Mean nearest-neighbour distance and bulk modulus of crystals that contain arsenic, as calculated

The table below lists 12 crystals that contain arsenic with their mean nearest-neighbour distance and bulk modulus. All of these values come from MACE-MPA-0 calculations run in MACE.

| crystal | structure | mean nearest-neighbour distance (Å) | bulk modulus (GPa) |
|---|---|---|---|
| AlGaIn2Sb3As | Amm2 | 2.66 | 46.8 |
| Mg4Cu4AsP3 | P-43m | 2.52 | 77.8 |
| Hf2InFe4As | R-3m | 2.53 | 133.3 |
| ZnCdSn2As4 | I-4 | 2.56 | 54.1 |
| Al4GaAs4P | R3m | 2.45 | 83.5 |
| CdSnAsP | R3m | 2.55 | 45.4 |
| La4Zn8AsP3C4 | I4mm | 2.31 | 85.9 |
| AlIn2SbAs2 | I-4m2 | 2.63 | 53.3 |
| Ni2AsP | C2/m | 2.32 | 131.8 |
| AlGa3Sb2As2 | R3m | 2.55 | 52.4 |
| MnCoAs | P-62m | 2.40 | 139.7 |
| Ti2Ru2AsP | P-6 | 2.46 | 204.7 |

The bulk modulus is highest for Ti2Ru2AsP (204.7 GPa) and lowest for CdSnAsP (45.4 GPa). In general, a higher bulk modulus comes with a smaller mean nearest-neighbour distance in this table, with some exceptions. One pair that breaks the pattern is Ti2Ru2AsP and La4Zn8AsP3C4. The bulk modulus of Ti2Ru2AsP is 204.7 GPa and that of La4Zn8AsP3C4 is 85.9 GPa, yet the mean nearest-neighbour distance of Ti2Ru2AsP, 2.46 Å, is larger than the 2.31 Å of La4Zn8AsP3C4. A quick split helps here: the 3 crystals that contain antimony come to 50.8 GPa in mean bulk modulus, the others to 106.2 GPa.